**Crystals of space group I4/mmm: mean nearest-neighbour distance and Fermi velocity**

PBEsol calculations in the unnamed plane-wave code gave the mean nearest-neighbour distance and Fermi velocity listed here for 9 crystals of space group I4/mmm.

| crystal | mean nearest-neighbour distance (Å) | mean Fermi velocity (×10⁵ m/s) |
|---|---|---|
| Al3Sn | 2.9817 | 12.96 |
| GaCu2 | 2.5287 | 10.62 |
| HgSe | 2.8030 | 7.43 |
| NiSi2 | 2.3152 | 6.28 |
| TiMo2 | 2.6778 | 5.01 |
| PtRh3 | 2.6963 | 4.11 |
| Hf2Zn | 2.8727 | 3.90 |
| ThCo2 | 2.5774 | 3.30 |
| Zr3Ag | 3.0146 | 2.88 |

The mean nearest-neighbour distance does not follow the Fermi velocity in any clear way here.